The minimum direct gap, effective electron mass and mean nearest-neighbour distance given here for 6 single layers came from PBE calculations run in VASP.

| crystal | minimum direct gap (eV) | electron mass (mₑ) | mean nearest-neighbour distance (Å) |
|---|---|---|---|
| PtSnSe3S | 1.061 | 0.487 | 2.52 |
| Mg2SnSe6S | 1.671 | 0.524 | 2.52 |
| Cd2PI | 0.597 | 0.120 | 2.64 |
| GePb3TeSe2S | 1.108 | 0.156 | 2.76 |
| InSbSe3 | 1.226 | 0.145 | 2.79 |
| Bi2TeSeS | 1.226 | 0.103 | 2.92 |

At the two ends of the range of effective electron mass stood Mg2SnSe6S with 0.524 mₑ and Bi2TeSeS with 0.103 mₑ. In most pairs of crystals, the one with the larger mean nearest-neighbour distance had the smaller effective electron mass. Not every pair followed it. GePb3TeSe2S had a larger mean nearest-neighbour distance than Cd2PI (2.76 Å against 2.64 Å), but an effective electron mass of 0.156 mₑ, which was larger than the 0.120 mₑ of Cd2PI.